### Mean nearest-neighbour distance, Debye temperature, bulk modulus and elastic constant C44 for crystals of space group R-3c

This table holds calculated mean nearest-neighbour distance, Debye temperature, bulk modulus and elastic constant C44 for 16 crystals of space group R-3c. The method was PBEsol, and the program was VASP.

```
crystal  mean nearest-neighbour distance (Å)  elastic Debye temperature (K)  bulk modulus (GPa)  C44 (GPa)
Al2Te3                                 2.752                         244.50               59.17         22
In2O3                                  2.133                         422.94              166.37         61
ZnGeO3                                 1.798                         384.65              122.35         28
LiBiO3                                 1.952                         428.91              115.85         79
Y2O3                                   2.223                         481.65              147.01         66
AgNO3                                  1.496                         216.08               46.60         11
Al2Se3                                 2.517                         359.78               80.72         37
MgSiO3                                 1.691                         652.71              108.13         45
Ti2O3                                  1.999                         672.60              233.26         97
LiNO3                                  1.435                         536.72               43.81         21
Ga2S3                                  2.383                         343.49               94.46         21
SeO3                                   1.829                         731.21              123.94        190
CdGeO3                                 1.974                         538.84              198.17         75
Ca4PdS6                                2.559                         315.16               49.76         19
NbCuO3                                 1.964                         400.88              229.13         56
LiAsO3                                 1.755                         376.52               45.62         19
```

- In most cases, where the elastic constant C44 is higher, the bulk modulus is higher.
- The trend fails for LiBiO3 against NbCuO3. Elastic constant C44: 79 GPa and 56 GPa. Bulk modulus: 115.85 GPa and 229.13 GPa. The bulk modulus of LiBiO3 is lower despite the higher elastic constant C44.
- SeO3 and CdGeO3 are another exception. SeO3 has the higher elastic constant C44, 190 GPa against 75 GPa. Yet its bulk modulus is lower, 123.94 GPa against 198.17 GPa.
- Top of the range in bulk modulus: Ti2O3, 233.26 GPa. Bottom: LiNO3, 43.81 GPa.
- Mean bulk modulus: 131.69 GPa for the 12 crystals that contain oxygen, 71.03 GPa for the others.